I ran PBEsol calculations in Quantum ESPRESSO 7.5 for 7 crystals that contain silicon. The table gives their Debye temperature, static permittivity, elastic constant C44 and electronic permittivity.

```
crystal       structure  elastic Debye temperature (K)  static relative permittivity  C44 (GPa)  electronic relative permittivity
TiPtSi     half-Heusler                            374                         22.95       96.4                              17.9
TaIrSi     half-Heusler                            339                         25.27      110.3                              17.9
Si3SnC4           P-43m                            832                         11.62      189.8                               8.0
InSiCN             P3m1                            600                         11.48       72.8                               7.3
MgCu2SiS4         I-42m                            371                          9.20       40.7                               7.0
SiGeS4              I-4                            282                          8.62       28.3                               5.9
ZrSiO4            F-43m                            358                          4.21       26.4                               2.3
```

Crystals with a higher elastic constant C44 mostly have a higher static permittivity as well. It is a tendency, not a strict rule. Compare Si3SnC4 with TiPtSi. Si3SnC4 has the higher elastic constant C44 of the two, 189.8 GPa against 96.4 GPa. Its static permittivity is still lower, 11.62 against 22.95. For elastic constant C44, Si3SnC4 is at the top with 189.8 GPa. ZrSiO4 is at the bottom with 26.4 GPa.